This entry covers 17 films that contain oxygen. Their minimum direct gap and electron affinity come from PBEsol calculations run in GPAW. Each crystal structure had first been relaxed with LDA, and these calculations build on that.

\begin{tabular}{lrrrr}
\hline
crystal & crystal structure & film & minimum direct gap (eV) & electron affinity (eV) \\
\hline
ScInCu2O4(010) & C2/m & 8.1 Å & 0.8 & 3.479 \\
ZnCdO2(11-20) & R3m & 5.0 Å & 1.1 & 4.565 \\
GaCuO2(10-10) & P6\_3/mmc & 12.7 Å & 1.3 & 4.147 \\
YBiTeO2(100) & I4mm & 7.8 Å & 1.3 & 2.683 \\
TiO2(001) & P4\_2/mnm & 4.4 Å & 1.5 & 3.848 \\
Mg2ZnO3(10-10) & P-3m1 & 5.1 Å & 1.9 & 3.917 \\
SrO(110) & rock salt & 7.2 Å & 2.0 & 1.250 \\
Li3Zn2SbO6(010) & C2/m & 13.4 Å & 2.5 & 3.095 \\
LiGaO2(11-20) & R-3m & 5.8 Å & 2.6 & 3.308 \\
Ta2O5(110) & Cmmm & 11.0 Å & 2.8 & 4.132 \\
Si2N2O(010) & Cmc2\_1 & 8.2 Å & 3.3 & 3.131 \\
HfO2(001) & rutile & 8.0 Å & 3.3 & 1.923 \\
GeO2(101) & rutile & 4.8 Å & 3.5 & 4.614 \\
ZrHfO4(110) & I4\_1/a & 7.1 Å & 3.6 & 2.222 \\
ZrTiO4(100) & I-4m2 & 3.9 Å & 3.8 & 3.641 \\
SiO2(001) & P4\_32\_12 & 15.5 Å & 4.0 & 3.985 \\
Li2HfO3(100) & C2/m & 9.3 Å & 4.6 & 1.973 \\
\hline
\end{tabular}

The electron affinity does not follow the minimum direct gap in any clear way here. Averaged over the 3 crystals that contain hafnium, the minimum direct gap is 3.8 eV. For the rest it is 2.3 eV.